For 20 crystals that contain silicon we calculated the density and mean nearest-neighbour distance with r2SCAN, using the unnamed plane-wave code. The results are collected in the table below. The mean atomic mass in the table is not a calculated result. It follows directly from the formula.

| crystal | structure | mean atomic mass (u) | density (g/cm³) | mean nearest-neighbour distance (Å) |
|---|---|---|---|---|
| CaCo2Si4O12 | C2 | 24.3 | 3.619 | 1.690 |
| SiGe2SnO8 | Pm | 35.0 | 6.072 | 1.859 |
| TiSi2C3 | I-4m2 | 23.3 | 3.443 | 1.918 |
| Si4GeC3 | P-43m | 27.6 | 3.625 | 1.995 |
| Ti3SiN2 | Amm2 | 33.3 | 4.052 | 2.096 |
| CdCu2SiS4 | I-42m | 49.5 | 4.306 | 2.236 |
| Co2Si | P6_3/mmc | 48.7 | 7.819 | 2.287 |
| Si2Sn2Se7S | P1 | 73.2 | 4.182 | 2.291 |
| Cu2SiSnP4 | I-4 | 49.7 | 4.275 | 2.293 |
| Ni3IrSi2Ge2 | I4mm | 71.2 | 9.249 | 2.396 |
| Ti2NiPtSi2 | Pmn2_1 | 67.6 | 8.075 | 2.432 |
| Si2Ge3Pb | Cm | 80.2 | 5.477 | 2.443 |
| Pd3Pt3SiGe2 | Pm | 119.8 | 13.209 | 2.468 |
| SiGe2Pb | Cm | 95.1 | 6.086 | 2.484 |
| ZrTi3Si8 | Amm2 | 38.3 | 4.282 | 2.503 |
| ZrTi2NbSi8 | Amm2 | 42.0 | 4.663 | 2.515 |
| NbWSiGe | Pmm2 | 94.4 | 9.860 | 2.570 |
| ScAuSi | P-6m2 | 90.0 | 8.456 | 2.610 |
| HfTaSi2 | Pmmm | 103.9 | 10.505 | 2.645 |
| BaAuSi2Ge | I4mm | 92.6 | 7.151 | 2.720 |

The table shows a positive tendency between density and mean atomic mass. A higher density mostly comes with a higher mean atomic mass. A counterexample: SiGe2SnO8 (density 6.072 g/cm³, mean atomic mass 35.0 u) and Si2Sn2Se7S (density 4.182 g/cm³, mean atomic mass 73.2 u). The density of SiGe2SnO8 is higher, yet its mean atomic mass is lower. Si2Sn2Se7S is the less dense of the two even though its atoms are heavier. The reason is that they take up more room: the volume per atom is 29.1 Å³ for Si2Sn2Se7S against 9.6 Å³ for SiGe2SnO8. Density is mean atomic mass divided by volume per atom, so the extra volume more than cancels the extra mass. The highest density in the table belongs to Pd3Pt3SiGe2, and the lowest density belongs to TiSi2C3. With almost equal density, 6.072 g/cm³ for SiGe2SnO8 and 6.086 g/cm³ for SiGe2Pb, the two crystals still differ clearly in mean atomic mass, at 35.0 u and 95.1 u.